**Crystals that contain germanium: minimum direct gaps**

Here we collect the minimum direct gaps of 18 crystals that contain germanium. The values come from calculations with WC, run in GPAW 26.7.0. The geometries come from an earlier relaxation with PBE. The column for mean atomic mass does not come from the calculations. It is taken from the formula.

| crystal | minimum direct gap (eV) | mean atomic mass (u) |
|---|---|---|
| Ge2Bi2Te4S (Cm) | 0.247 | 122.85 |
| GeSn2Te2Se (P3m1) | 0.383 | 107.37 |
| Tl2CdGeTe4 (I-42m) | 0.387 | 138.03 |
| Ge3TeSeS (P3m1) | 0.578 | 76.09 |
| Cd2GeSnO6 (R3) | 1.087 | 51.22 |
| GeSn5O6 (Cm) | 1.163 | 63.51 |
| In2GeSnO7 (Cm) | 1.430 | 48.45 |
| ZrHfGe2O8 (Pm) | 1.546 | 45.25 |
| Si2GeSnO8 (Pmmm) | 1.739 | 31.29 |
| Zr3GeO8 (Immm) | 1.973 | 39.52 |
| Ge2SiN4 (Cc) | 2.340 | 32.77 |
| SiGeO4 (Pmn2_1) | 2.491 | 27.45 |
| GeSiC2 (P3m1) | 3.168 | 31.18 |
| Si2GeN4 (P2_1/m) | 3.590 | 26.40 |
| SiGeO4 (P2_1) | 4.021 | 27.45 |
| RbNaGeF6 (P3m1) | 5.756 | 32.79 |
| RbKGeF6 (P3m1) | 5.822 | 34.58 |
| CsRbGeF6 (P3m1) | 5.827 | 45.00 |

In most cases, a larger minimum direct gap comes with a lower mean atomic mass. An exception is CsRbGeF6. Its minimum direct gap of 5.827 eV is larger than the 2.491 eV of SiGeO4 (Pmn2_1). Its mean atomic mass of 45.00 u is higher than the 27.45 u of SiGeO4 (Pmn2_1). RbKGeF6 likewise goes against the tendency when set beside GeSiC2. Its minimum direct gap of 5.822 eV exceeds the 3.168 eV of GeSiC2. However, the mean atomic mass of RbKGeF6 is higher: 34.58 u, against 31.18 u for GeSiC2.

Some of these crystals exist only on paper. Calculations of this kind do not show which of them can be made.